We look at 12 crystals of two elements in this table. The density and mean nearest-neighbour distance were calculated with WC, using SIESTA. Unlike the other columns, the mean atomic mass depends only on the formula.

<table>
<tr><th>crystal</th><th>density (g/cm³)</th><th>mean atomic mass (u)</th><th>mean nearest-neighbour distance (Å)</th></tr>
<tr><td>Na3P (P6_3/mmc)</td><td>1.77</td><td>24.99</td><td>2.884</td></tr>
<tr><td>Si7C (R-3m)</td><td>2.32</td><td>26.08</td><td>2.220</td></tr>
<tr><td>Si11Pb (P3m1)</td><td>3.30</td><td>43.01</td><td>2.384</td></tr>
<tr><td>GaSi2 (CdI2 type)</td><td>4.36</td><td>41.96</td><td>2.749</td></tr>
<tr><td>Al3Cd (P-6m2)</td><td>4.55</td><td>48.34</td><td>2.852</td></tr>
<tr><td>AlIn3 (P4/mmm)</td><td>6.48</td><td>92.86</td><td>3.133</td></tr>
<tr><td>Sn3N4 (Fd-3m)</td><td>7.14</td><td>58.88</td><td>2.150</td></tr>
<tr><td>In3Sn (C2/m)</td><td>7.30</td><td>115.79</td><td>3.268</td></tr>
<tr><td>AlCu3 (Fm-3m)</td><td>7.54</td><td>54.41</td><td>2.497</td></tr>
<tr><td>PbS (rock salt)</td><td>7.60</td><td>119.63</td><td>2.968</td></tr>
<tr><td>Cu5Ag3 (I4/mmm)</td><td>9.81</td><td>80.17</td><td>2.664</td></tr>
<tr><td>Re3B (Cmcm)</td><td>19.17</td><td>142.36</td><td>2.224</td></tr>
</table>

Of all crystals here, Re3B has the highest density: 19.17 g/cm³. Na3P has the lowest density: 1.77 g/cm³. Crystals with a higher density tend to have a higher mean atomic mass as well.

The tendency does not always hold. For AlCu3 the density is 7.54 g/cm³, for AlIn3 it is 6.48 g/cm³. The mean atomic mass of AlCu3 is 54.41 u, which is lower than the 92.86 u of AlIn3. Heavier atoms do not always mean a denser crystal. In AlIn3, the volume per atom is 23.8 Å³, compared with 12.0 Å³ in AlCu3. That larger volume is why AlIn3 ends up less dense than AlCu3, despite its heavier atoms. A similar density does not mean a similar mean atomic mass. AlCu3 and PbS show this: 7.54 g/cm³ and 7.60 g/cm³ for the density, but 54.41 u and 119.63 u for the mean atomic mass. The mean density is 3.33 g/cm³ for the 3 crystals that contain silicon. It is 7.93 g/cm³ for all the others.